For 10 molybdenum vacancies, the density of states near the Fermi level and defect formation energy were calculated in VASP 6.6.1 with r2SCAN. The results are tabulated here.

```
crystal    crystal structure                                      defect  DOS within 0.4 eV of the Fermi level (states/eV per atom)  defect formation energy (eV)
Al5Mo                 P6_322                Mo vacancy, cell of 47 atoms                                                       0.22                          1.70
Pt2MoSi3              Pmc2_1                Mo vacancy, cell of 23 atoms                                                       0.23                          2.60
MoB2                    R-3m                Mo vacancy, cell of 23 atoms                                                       0.28                          3.36
TiMoC2                  R-3m                Mo vacancy, cell of 27 atoms                                                       0.32                          4.03
TiMo2SiC4               P3m1  Mo vacancy (site 3 of 4), cell of 47 atoms                                                       0.33                          2.20
MoN                   P6_3mc  Mo vacancy (site 2 of 2), cell of 31 atoms                                                       0.40                         -0.04
TiMo3CN3                P3m1  Mo vacancy (site 2 of 3), cell of 31 atoms                                                       0.42                          4.24
Mo3B2                 P4/mbm  Mo vacancy (6-fold site), cell of 29 atoms                                                       0.47                          1.96
MoAs                P6_3/mmc  Mo vacancy (site 1 of 2), cell of 31 atoms                                                       0.47                          1.27
WMo                CsCl type                Mo vacancy, cell of 31 atoms                                                       0.47                          3.61
```

In this set, the defect formation energy is no guide to the density of states near the Fermi level. Defects are neutral. Energies refer to atoms exchanged with the pure elements.